The table lists the minimum direct gap and electron affinity of 16 films with (110) faces, all calculated with PBEsol in GPAW.

| crystal | crystal structure | film | minimum direct gap (eV) | electron affinity (eV) |
|---|---|---|---|---|
| ZnO(110) | zinc blende | 11.3 Å | 1.05 | 5.0 |
| Sr2InPO6(110) | Fm-3m | 8.2 Å | 0.19 | 5.0 |
| CdGeP2(110) | I-42d | 8.1 Å | 1.01 | 4.5 |
| LiInSe2(110) | I-42d | 8.4 Å | 1.85 | 4.2 |
| GeSnSeS(110) | Pmc2_1 | 14.6 Å | 0.94 | 4.1 |
| InSb(110) | – | 12 Å, Sb at the surface | 0.60 | 4.0 |
| ZnCdTe2(110) | – | 9 Å, Te at the surface | 1.61 | 3.7 |
| ZnS(110) | – | 10 Å, S at the surface | 2.38 | 3.6 |
| Ge(110) | diamond | 6.0 Å, H-capped | 1.45 | 3.4 |
| Ba2CaMoO6(110) | Fm-3m | 8.8 Å | 1.88 | 3.3 |
| AlN(110) | zinc blende | 20.1 Å | 2.72 | 3.1 |
| CuI(110) | zinc blende | 8.4 Å | 1.68 | 3.0 |
| MgSiN2(110) | I-42d | 11.4 Å | 2.87 | 2.6 |
| MgO(110) | rock salt | 10.4 Å | 2.12 | 2.6 |
| KInS2(110) | I-42d | 5.1 Å | 2.81 | 2.4 |
| K2NaF3(110) | – | 11 Å, Na at the surface | 4.73 | 1.5 |

In most cases, a larger electron affinity went with a smaller minimum direct gap. One counterexample was ZnS(110), whose electron affinity of 3.6 eV was larger than that of CuI(110), at 3.0 eV. Its minimum direct gap, 2.38 eV, was nevertheless larger than the 1.68 eV found for CuI(110). The minimum direct gap ranged from 0.19 eV for Sr2InPO6(110) to 4.73 eV for K2NaF3(110).